**Table of band gaps for crystals of space group Cmcm**

The table lists the band gaps of 9 crystals of space group Cmcm, calculated with PBE0@PBE in GPAW. Prior to these calculations, the crystal structures were relaxed with PBE. Mean atomic masses were computed from the formula of each crystal and are not results of the calculations.

| crystal | band gap (eV) | mean atomic mass (u) |
|---|---|---|
| CdSeO4 | 4.231 | 42.6 |
| Zr3N2O3 | 5.000 | 43.7 |
| TaSbO5 | 4.581 | 54.7 |
| CdSn2O5 | 2.464 | 53.7 |
| SrPbO3 | 2.630 | 68.6 |
| CaMgF4 | 8.773 | 23.4 |
| ZnSeO4 | 4.528 | 34.7 |
| Y3NbO7 | 5.499 | 42.9 |
| AgBF4 | 6.125 | 32.4 |

Among the listed crystals, the band gap is largest for CaMgF4 (8.773 eV) and smallest for CdSn2O5 (2.464 eV). Crystals with a larger band gap tend to have a lower mean atomic mass, although not without exception. Zr3N2O3 and CdSeO4 do not follow this trend. Zr3N2O3 has the larger band gap (5.000 eV against 4.231 eV), but its mean atomic mass is higher (43.7 u against 42.6 u). With band gap values of 4.581 eV and 4.528 eV, TaSbO5 and ZnSeO4 are nearly identical in this respect, yet their mean atomic mass values, 54.7 u and 34.7 u, differ clearly.